Calculations with PBEsol in VASP 6.6.1 gave the formation energy, mean nearest-neighbour distance and density of the 10 crystals of space group P3m1 shown below. The mean atomic mass follows directly from each formula and is not a calculated quantity.

\begin{tabular}{lrrrr}
\hline
crystal & formation energy (eV/atom) & mean nearest-neighbour distance (Å) & density (g/cm³) & mean atomic mass (u) \\
\hline
ScGa2InN4 & -0.683 & 2.00 & 5.63 & 44 \\
ScGa3In2N6 & -0.540 & 1.99 & 5.95 & 47 \\
AlGa3AsP3 & -0.409 & 2.37 & 4.03 & 50 \\
CrCoAsP & -0.392 & 2.29 & 7.08 & 54 \\
Si3Ge4Sn & 0.067 & 2.42 & 4.48 & 62 \\
ZnCd7S8 & -0.631 & 2.49 & 4.77 & 69 \\
Cu2AuBr3 & -0.180 & 2.41 & 6.63 & 94 \\
Li6Tl5Cd & -0.225 & 2.91 & 8.06 & 98 \\
ZrTa5Ge3C3 & 0.144 & 2.23 & 10.22 & 104 \\
Al2Cu2Ag2Au3 & -0.165 & 2.63 & 12.00 & 110 \\
\hline
\end{tabular}

Al2Cu2Ag2Au3 shows the highest density of the set, 12.00 g/cm³, and AlGa3AsP3 the lowest, 4.03 g/cm³. The density and the mean atomic mass broadly increase together across the table. Compare ScGa3In2N6 and Si3Ge4Sn. The density is higher for ScGa3In2N6 (5.95 g/cm³) than for Si3Ge4Sn (4.48 g/cm³), while the mean atomic mass is lower for ScGa3In2N6 (47 u) than for Si3Ge4Sn (62 u). With a volume per atom of 22.889 Å³ against 13.207 Å³ for ScGa3In2N6, Si3Ge4Sn is the less dense of the two. Its heavier atoms do not offset this. Density is the ratio of mean atomic mass to volume per atom. Averaged over the 3 crystals that contain gallium, the density is 5.20 g/cm³. The remaining crystals average 7.61 g/cm³.